## Table of volume per atom and density for crystals with the diamond structure

Calculations with r2SCAN, carried out in the unnamed code, yielded the volume per atom and density of the 13 crystals with the diamond structure shown in the table.

```
crystal,volume per atom (Å³),density (g/cm³)
Ir,21.1,15.14
Cu,18.1,5.84
Ni,15.8,6.18
Zr,29.6,5.12
Mg,40.2,1.00
Ru,19.8,8.46
Te,45.7,4.64
As,27.9,4.46
Pt,23.4,13.85
Cs,140.6,1.57
I,59.8,3.52
Pd,23.6,7.50
Cr,16.1,5.38
```

- The largest volume per atom in the table is found for Cs (140.6 Å³), the smallest for Ni (15.8 Å³).
- A general tendency is observed for the volume per atom to fall as the density rises.
- The tendency is not followed by Ir and Ni. Although the density of Ir is higher (15.14 g/cm³ against 6.18 g/cm³), its volume per atom is larger than that of Ni (21.1 Å³ against 15.8 Å³).
- The atoms of Ir are heavier on average than those of Ni (192.2 u against 58.7 u). This accounts for the greater density of Ir, even though its volume per atom is larger.